For 7 crystals of space group Fm-3m that contain arsenic, density and lattice parameter a were computed at the MACE-MPA-0 level using MACE and are summarized in the table. The mean atomic masses listed are formula-based values, not calculation results.

| crystal | density (g/cm³) | a (Å) | mean atomic mass (u) |
|---|---|---|---|
| K2TaAsO6 | 6.023 | 7.7985 | 43.0 |
| Ba2TaAsO6 | 7.075 | 8.3785 | 62.7 |
| Ba2BiAsO6 | 7.210 | 8.4483 | 65.5 |
| Na3As | 2.645 | 7.1228 | 36.0 |
| NaAsF6 | 2.527 | 8.2277 | 26.5 |
| ScPb2AsO6 | 8.253 | 7.9752 | 63.0 |
| Ca6Sb2AsN | 3.492 | 10.2903 | 57.3 |

The density of ScPb2AsO6, 8.253 g/cm³, is the maximum of the set. The minimum, 2.527 g/cm³, belongs to NaAsF6. A higher mean atomic mass is mostly accompanied by a higher density. Ba2BiAsO6 deviates from this trend: its mean atomic mass (65.5 u) exceeds that of ScPb2AsO6 (63.0 u), yet its density (7.210 g/cm³) is lower than that of ScPb2AsO6 (8.253 g/cm³). The volume per atom of Ba2BiAsO6 (15.1 Å³) exceeds that of ScPb2AsO6 (12.7 Å³). Because density is mean atomic mass over volume per atom, this is why Ba2BiAsO6 is less dense although its atoms are heavier. The density averages 7.140 g/cm³ over the 4 entries that contain oxygen and 2.888 g/cm³ over all other entries.